The table holds calculated band gap, electron affinity and ionisation energy for 15 films that contain phosphorus. All runs used HSE06@PBE in GPAW 26.7.0. The geometries come from an earlier relaxation with PBE.

\begin{tabular}{lrrrrr}
\hline
crystal & crystal structure & film & band gap (eV) & electron affinity (eV) & ionisation energy (eV) \\
\hline
K4ZnP2(11-20) & R-3m & 8.5 Å & 0.865 & 2.345 & 3.210 \\
Ba3ZnP2S(110) & P4/mmm & 13.2 Å & 1.091 & 2.715 & 3.806 \\
B2PN(11-20) & P3m1 & 7.2 Å & 1.883 & 3.398 & 5.281 \\
GaBPN(11-20) & R3m & 9.6 Å & 1.775 & 3.820 & 5.595 \\
Ga6AsP5(100) & C2 & 17.6 Å & 1.698 & 3.942 & 5.639 \\
In2AsP(10-10) & – & 8 Å, P at the surface & 1.480 & 4.163 & 5.644 \\
AlGa3As2P2(010) & Cm & 8.0 Å & 1.861 & 3.794 & 5.655 \\
AlIn2AsP2(100) & Imm2 & 6.2 Å & 1.327 & 4.429 & 5.756 \\
AlGaInP3(010) & Imm2 & 8.0 Å & 1.982 & 3.828 & 5.809 \\
GaInP2(11-20) & P3m1 & 8.1 Å & 2.329 & 3.500 & 5.829 \\
Al5P4N(100) & Imm2 & 5.6 Å & 1.172 & 4.683 & 5.855 \\
Al2InP3(100) & Cmc2\_1 & 12.0 Å & 2.511 & 3.665 & 6.176 \\
AlP(110) & zinc blende & 17.5 Å & 1.894 & 4.288 & 6.182 \\
AlGa2P3(11-20) & P3m1 & 3.9 Å & 2.782 & 3.442 & 6.223 \\
LiPN2(110) & I-42d & 8.1 Å & 4.378 & 2.660 & 7.038 \\
\hline
\end{tabular}

I see a tendency for a higher ionisation energy to go with a larger band gap. It is not without exceptions. Compare Al5P4N(100) with B2PN(11-20): Al5P4N(100) has the higher ionisation energy (5.855 eV versus 5.281 eV), but a band gap (1.172 eV) that is smaller than that of B2PN(11-20) (1.883 eV). Likewise, AlIn2AsP2(100) and GaBPN(11-20) do not follow the pattern. The higher ionisation energy belongs to AlIn2AsP2(100) (5.756 eV vs. 5.595 eV for GaBPN(11-20)), while the band gap of AlIn2AsP2(100), 1.327 eV, is smaller than that of GaBPN(11-20), 1.775 eV.